Minimum direct gaps of crystals of space group P3m1 from calculation

Using GPAW with GLLB-SC, we calculated the minimum direct gaps of 19 crystals of space group P3m1, and the results are collected in the table. All crystal structures had been relaxed with PBEsol before these calculations. Mean atomic mass is not a calculated result but follows from the chemical formula.

| crystal | mean atomic mass (u) | minimum direct gap (eV) |
|---|---|---|
| Al5GaN6 | 24.1 | 5.450 |
| Al3InN4 | 31.5 | 2.652 |
| AlGa2N3 | 34.7 | 3.840 |
| YSc2Ga3N6 | 39.3 | 2.735 |
| Sc2InN3 | 41.1 | 3.016 |
| CaGaGeH | 45.9 | 1.531 |
| MgZn2SeS2 | 49.7 | 3.253 |
| Hf2Si3C5 | 50.1 | 2.351 |
| AlIn3N4 | 53.4 | 0.994 |
| Zn2SnS3 | 57.6 | 1.735 |
| MgBeHg2S4 | 70.3 | 1.080 |
| ZnCdHgS3 | 79.1 | 1.516 |
| SrZnCdAs2 | 83.1 | 0.526 |
| Cd4Pb2SeS5 | 91.9 | 2.274 |
| MgZnCd4Te4Se2 | 100.6 | 1.260 |
| YCuTe2 | 101.9 | 1.900 |
| Cd2TeSe | 107.8 | 0.837 |
| Cd3HgTe4 | 131.0 | 0.586 |
| Pb2TeS | 143.5 | 0.693 |

Among all entries, Al5GaN6 shows the largest minimum direct gap (5.450 eV) and SrZnCdAs2 the smallest (0.526 eV). Crystals with a larger minimum direct gap mostly have a lower mean atomic mass, though there are exceptions. For YCuTe2 (minimum direct gap 1.900 eV, mean atomic mass 101.9 u) and AlIn3N4 (minimum direct gap 0.994 eV, mean atomic mass 53.4 u), the tendency fails: the larger minimum direct gap belongs to YCuTe2, yet its mean atomic mass is higher. MgZn2SeS2 is another exception: its minimum direct gap is larger than that of Al3InN4 (3.253 eV vs. 2.652 eV), yet its mean atomic mass is higher (49.7 u vs. 31.5 u). Splitting the table, the 4 crystals that contain gallium average 3.389 eV in minimum direct gap, while the others average 1.645 eV.